## Density of states at the Fermi level, Fermi velocity and mean nearest-neighbour distance of crystals of three elements

Listed here are 11 crystals of three elements with their density of states at the Fermi level, Fermi velocity and mean nearest-neighbour distance. The values come from calculations with LDA, run in the unnamed code.

```json
[
  {"crystal": "ZnFeTe2", "structure": "R3m", "DOS at the Fermi level (states/eV per atom)": 1.417, "mean Fermi velocity (×10⁵ m/s)": 1.666, "mean nearest-neighbour distance (Å)": 2.53},
  {"crystal": "CoNiSi", "structure": "half-Heusler", "DOS at the Fermi level (states/eV per atom)": 1.382, "mean Fermi velocity (×10⁵ m/s)": 2.143, "mean nearest-neighbour distance (Å)": 2.27},
  {"crystal": "Nb2GeC", "structure": "P3m1", "DOS at the Fermi level (states/eV per atom)": 0.773, "mean Fermi velocity (×10⁵ m/s)": 2.728, "mean nearest-neighbour distance (Å)": 2.16},
  {"crystal": "VNiCu", "structure": "Imm2", "DOS at the Fermi level (states/eV per atom)": 0.670, "mean Fermi velocity (×10⁵ m/s)": 3.640, "mean nearest-neighbour distance (Å)": 2.46},
  {"crystal": "Si2GeC", "structure": "P3m1", "DOS at the Fermi level (states/eV per atom)": 0.263, "mean Fermi velocity (×10⁵ m/s)": 5.230, "mean nearest-neighbour distance (Å)": 2.02},
  {"crystal": "ScTiN2", "structure": "P4/mmm", "DOS at the Fermi level (states/eV per atom)": 0.275, "mean Fermi velocity (×10⁵ m/s)": 6.754, "mean nearest-neighbour distance (Å)": 2.14},
  {"crystal": "NiPtSi", "structure": "half-Heusler", "DOS at the Fermi level (states/eV per atom)": 0.566, "mean Fermi velocity (×10⁵ m/s)": 7.072, "mean nearest-neighbour distance (Å)": 2.38},
  {"crystal": "ZrTiN2", "structure": "P4/mmm", "DOS at the Fermi level (states/eV per atom)": 0.396, "mean Fermi velocity (×10⁵ m/s)": 7.633, "mean nearest-neighbour distance (Å)": 2.18},
  {"crystal": "HfTiN2", "structure": "P4/mmm", "DOS at the Fermi level (states/eV per atom)": 0.384, "mean Fermi velocity (×10⁵ m/s)": 7.812, "mean nearest-neighbour distance (Å)": 2.17},
  {"crystal": "TaSiGe", "structure": "I4mm", "DOS at the Fermi level (states/eV per atom)": 0.272, "mean Fermi velocity (×10⁵ m/s)": 7.893, "mean nearest-neighbour distance (Å)": 2.69},
  {"crystal": "LiAuSb", "structure": "half-Heusler", "DOS at the Fermi level (states/eV per atom)": 0.397, "mean Fermi velocity (×10⁵ m/s)": 8.481, "mean nearest-neighbour distance (Å)": 2.71}
]
```

In most cases, a crystal whose density of states at the Fermi level is higher has a lower Fermi velocity. Against the trend, LiAuSb combines a higher density of states at the Fermi level than Si2GeC (0.397 states/eV per atom versus 0.263 states/eV per atom) with a higher Fermi velocity (8.481 ×10⁵ m/s versus 5.230 ×10⁵ m/s). Split by whether they contain nitrogen, the crystals give mean Fermi velocities of 7.400 ×10⁵ m/s for the 3 that do and 4.857 ×10⁵ m/s for the others.